# Results for crystals of space group P-1: minimum direct gaps

The table lists the minimum direct gaps of 13 crystals of space group P-1, as calculated with LDA in CP2K. The structures entering these calculations were taken from an earlier relaxation with r2SCAN+D3(BJ). The column of mean atomic mass requires no calculation, as it is determined by the formula.

| crystal | mean atomic mass (u) | minimum direct gap (eV) |
|---|---|---|
| MoTe4Br | 114.38 | 0.805 |
| Te6H2C7 | 56.78 | 0.468 |
| HgH4C3I2N | 46.22 | 2.207 |
| In2Ge4O11 | 40.95 | 0.963 |
| MnS2 | 39.69 | 0.318 |
| Ga2Ge4O11 | 35.64 | 1.849 |
| Al2Ge4O11 | 30.62 | 2.166 |
| H2C9S2I2N2 | 26.83 | 1.421 |
| C4S3Cl4 | 26.00 | 1.585 |
| As2H2C9S2Cl2 | 23.23 | 0.751 |
| H5SeC9ClO | 14.33 | 1.125 |
| H5C9SClO | 11.57 | 1.247 |
| H15C14SO | 7.46 | 0.773 |

The largest minimum direct gap in the table belongs to HgH4C3I2N, at 2.207 eV, and the smallest to MnS2, at 0.318 eV. Within this table, the minimum direct gap and the mean atomic mass appear to be unrelated. For Al2Ge4O11 2.166 eV, Ga2Ge4O11 1.849 eV, In2Ge4O11 0.963 eV, where one element is replaced by the next one down its group, the minimum direct gap decreases at each step.